Table of mean nearest-neighbour distance, minimum optical phonon frequency and band gap for crystals that contain magnesium

This table covers mean nearest-neighbour distance, minimum optical phonon frequency and band gap for 9 crystals that contain magnesium. The numbers come from calculations. They were run in GPAW with PBE.

| crystal | structure | mean nearest-neighbour distance (Å) | min. optical phonon at Γ (cm⁻¹) | band gap (eV) |
|---|---|---|---|---|
| Li2MgTl | Heusler | 2.93 | 126.78 | 0.00 |
| Li2MgHg | Heusler | 2.87 | 118.58 | 0.00 |
| MgZnO2 | R3m | 1.99 | 118.32 | 1.64 |
| LiMgHgPd | F-43m | 2.83 | 116.26 | 0.00 |
| Mg2CdN2 | P-3m1 | 2.20 | 89.53 | 0.34 |
| MgZnTe2 | P-4m2 | 2.72 | 54.02 | 1.50 |
| Mg2AuGe | F-43m | 2.92 | 52.27 | 0.00 |
| MgCu2Se2 | P-4m2 | 2.55 | 43.66 | 0.00 |
| MgHgSe2 | P3m1 | 2.63 | 34.55 | 0.33 |

A larger band gap mostly goes with a smaller mean nearest-neighbour distance. The link is not strict. Not every pair fits. MgZnTe2 has the larger band gap, 1.50 eV compared with 0.00 eV for MgCu2Se2. Its mean nearest-neighbour distance, 2.72 Å, is larger than the 2.55 Å of MgCu2Se2. Li2MgTl has the largest mean nearest-neighbour distance in the table, at 2.93 Å. MgZnO2 has the smallest, at 1.99 Å.